# Table of density of states near the Fermi level and substitution energy for gallium-doped crystals

For 8 gallium-doped crystals, the table gives the density of states near the Fermi level and substitution energy as calculated in VASP at the PBE level.

| crystal | crystal structure | defect | DOS within 0.4 eV of the Fermi level (states/eV per atom) | substitution energy (eV) |
|---|---|---|---|---|
| TaSiC2 | P3m1 | Ga-doped, cell of 36 atoms | 0.25 | 0.88 |
| TaAlSiC | R3m | Ga-doped, cell of 28 atoms | 0.28 | -0.06 |
| ZrHfAl4C5 | R3m | Ga-doped, cell of 33 atoms | 0.15 | 1.23 |
| SrPt2 | cubic Laves | Ga-doped, cell of 24 atoms | 0.51 | 0.02 |
| PdRuSi4 | R-3m | Ga-doped, cell of 24 atoms | 0.39 | 0.16 |
| PtSb | NiAs type | Ga-doped, cell of 32 atoms | 0.48 | 0.84 |
| BaAl9Fe2 | P6/mmm | Ga-doped, cell of 24 atoms | 0.30 | 1.70 |
| Ta2Si | I4/mcm | Ga-doped, cell of 24 atoms | 0.60 | 1.00 |

Knowing the substitution energy of a crystal in this table tells little about its density of states near the Fermi level. The density of states near the Fermi level ranges from 0.15 states/eV per atom for Ga-doped ZrHfAl4C5 to 0.60 states/eV per atom for Ga-doped Ta2Si. Averaged over the 3 crystals that contain carbon, the density of states near the Fermi level is 0.23 states/eV per atom. For the rest it is 0.46 states/eV per atom.

Only neutral defects are considered. Their energies assume that atoms are exchanged with the pure elements.